The table below lists the density and lattice parameter a of 8 crystals of space group Fm-3c, calculated with PBEsol in VASP 6.6.1.

```
crystal  density (g/cm³)  a (Å)
MgZn13               6.7  11.99
LiZn13               6.6  12.00
NaZn13               6.6  12.04
SrZn13               7.1  12.04
KZn13                6.6  12.11
NaCd13               7.7  13.67
KCd13                7.7  13.71
CsCd13               8.1  13.78
```

As a rule, though not without exception, a crystal with a higher density also has a larger lattice parameter a. An exception: MgZn13 has a higher density than NaZn13 (6.7 g/cm³ and 6.6 g/cm³), but the lattice parameter a of MgZn13, 11.99 Å, is smaller than that of NaZn13, 12.04 Å. Split the table into the 3 crystals that contain cadmium and the rest. The mean lattice parameter a is 13.72 Å for the first group and 12.04 Å for the second.